### Crystals of three elements compared by band gap, formation energy and density

Calculations with MS0 in VASP provide the band gap, formation energy and density of the 11 crystals of three elements shown in the table below.

| crystal | band gap (eV) | formation energy (eV/atom) | density (g/cm³) |
|---|---|---|---|
| Sr3MgO (Pm-3m) | 0.0 | -1.10 | 3.316 |
| TiNiSi4 (R-3m) | 0.0 | -0.18 | 4.147 |
| TiGeO4 (I-4m2) | 3.0 | -2.52 | 4.616 |
| AgBiTe2 (R-3m) | 0.0 | -0.13 | 8.384 |
| Mo3As2P (R32) | 0.0 | -0.33 | 8.462 |
| HfCu2Si2 (I4/mmm) | 0.0 | -0.28 | 8.705 |
| HfCo2Si2 (I4/mmm) | 0.0 | -0.66 | 9.059 |
| Nb6CoRh (Pm-3) | 0.0 | -0.18 | 9.085 |
| HfRu2Si2 (I4/mmm) | 0.0 | -0.66 | 9.545 |
| TiIrAs (half-Heusler) | 0.8 | -0.93 | 10.286 |
| TaNbN2 (P-6) | 0.0 | -1.17 | 11.058 |

TaNbN2 stands at the upper end of the range, with a density of 11.058 g/cm³, and Sr3MgO at the lower end, with 3.316 g/cm³. No clear relation between the density and the formation energy is evident in this table.